The table lists the volume per atom and formation energy of 15 crystals that contain aluminium, calculated with PBE in CP2K. The mean atomic mass is not a result of the calculations. It follows directly from the formula.

```
crystal	structure	volume per atom (Å³)	formation energy (eV/atom)	mean atomic mass (u)
Al9NiAgIr	P4mm	15.2	-0.1902	50
Al2In4As5P	Cm	27.0	-0.3255	77
Al4SiC2	R3m	14.0	0.2130	23
AlIn2Sb2P	Imm2	30.8	-0.1689	89
AlTlH4	I4/mcm	12.1	0.1256	39
TaNbAl2O8	Cm	12.0	-2.8965	38
Al4Sb2PN	R3m	22.4	-0.1782	50
Zr2AlSb	Pmn2_1	21.5	-0.5698	83
AlIn2BN4	Pm	12.2	-0.1346	40
AlGaNiPd	P4mm	13.6	-0.5995	65
Al3AgSn	Cm	19.6	0.1069	62
AlMo4P2C	P-3m1	14.2	-0.2610	61
Sc5AlN6	C2/m	11.0	-1.8241	28
AlMoGe	P3_212	15.3	-0.2320	65
AlInCu2O4	P2/m	12.3	-1.4950	42
```

A larger volume per atom mostly goes with a higher mean atomic mass in this table. Al4Sb2PN goes against this tendency. Its volume per atom is larger than that of AlGaNiPd (22.4 Å³ against 13.6 Å³), yet its mean atomic mass, 50 u, is lower than the 65 u of AlGaNiPd. For the volume per atom, the extremes are AlIn2Sb2P at 30.8 Å³ and Sc5AlN6 at 11.0 Å³.